Computed effective electron mass and band gap, crystals of space group P3m1

The table lists effective electron mass and band gap for 12 crystals of space group P3m1, calculated with PBE in CP2K 2026.2. The crystal structures had been relaxed with PBEsol before these calculations.

\begin{tabular}{lrr}
\hline
crystal & electron mass (mₑ) & band gap (eV) \\
\hline
ZrSi3O8 & 0.820 & 4.728 \\
LaScO3 & 0.978 & 3.571 \\
Al7GaN8 & 0.319 & 3.513 \\
Sc6AlGaN8 & 0.539 & 0.910 \\
Y3AlIn2N6 & 0.194 & 1.087 \\
Zn5PbS6 & 0.796 & 0.518 \\
Al2Ga6As7P & 0.068 & 0.666 \\
LiCrPBr & 1.042 & 0.483 \\
Al2Ga3InN6 & 0.204 & 1.093 \\
MgZn5S6 & 0.185 & 2.244 \\
Zn6Cd2Se3S5 & 0.130 & 0.878 \\
YScAlN3 & 0.278 & 0.315 \\
\hline
\end{tabular}

The band gap spans 0.315 eV (YScAlN3) to 4.728 eV (ZrSi3O8). No clear link between the band gap and the effective electron mass is visible here. LaScO3 and Al7GaN8 have nearly the same band gap (3.571 eV and 3.513 eV), but their effective electron mass differs clearly: 0.978 mₑ against 0.319 mₑ. Some of these crystals exist only on paper, and the calculations do not tell which of them can be made.